Crystals that contain magnesium compared by transverse speed of sound and mean nearest-neighbour distance

Using VASP at the r2SCAN+rVV10 level, we have calculated the transverse speed of sound and mean nearest-neighbour distance of 6 crystals that contain magnesium, and the table below sets them side by side.

```
crystal       structure  transverse speed of sound (km/s)  mean nearest-neighbour distance (Å)
MgCdSeS            Pmm2                               2.0                                2.503
MgCdHgTe3          P3m1                               1.5                                2.808
Mg2Sn      antifluorite                               3.1                                2.924
MgAu          CsCl type                               1.8                                2.820
MgAg          CsCl type                               2.3                                2.846
Lu2MgAl         Heusler                               2.4                                3.096
```

We can see a general tendency here: where the mean nearest-neighbour distance is larger, the transverse speed of sound is mostly higher as well. MgCdHgTe3 is one case that doesn't fit. Its mean nearest-neighbour distance of 2.808 Å is larger than the 2.503 Å of MgCdSeS. Its transverse speed of sound of 1.5 km/s is lower than the 2.0 km/s of MgCdSeS. In the table, Lu2MgAl has the largest mean nearest-neighbour distance and MgCdSeS the smallest, with values of 3.096 Å and 2.503 Å respectively.